# Calculated transverse speed of sound and density for crystals that contain sulfur

For 11 crystals that contain sulfur, transverse speed of sound and density were calculated with SevenNet-0 using SevenNet 0.13.0. The results are listed below.

```
crystal     structure  transverse speed of sound (km/s)  density (g/cm³)
MgMnS2            R3m                               2.7              2.6
Mg5SeS4        I4/mmm                               3.4              3.0
Li3AlGa2S6       C2/m                               3.0              3.2
K2ZnS2O6         R-3m                               2.7              3.2
Na3Y3Se2S4        P-1                               2.5              3.6
LiNbS2          P-3m1                               2.7              4.3
Ge6SeS5          P2/m                               2.1              4.4
GaCdCuS3           Cm                               2.2              4.4
Zn3CdSeS3         R3m                               2.3              4.5
Zn5HgSe2S4       P3m1                               2.1              5.0
PbSnS2         P4/mmm                               1.9              6.2
```

PbSnS2 has the highest density, 6.2 g/cm³, and MgMnS2 the lowest, 2.6 g/cm³. Crystals with a higher transverse speed of sound mostly have a lower density. Li3AlGa2S6 and MgMnS2 do not fit this pattern. Transverse speed of sound is higher for Li3AlGa2S6 (3.0 km/s against 2.7 km/s), while its density is higher (3.2 g/cm³ against 2.6 g/cm³).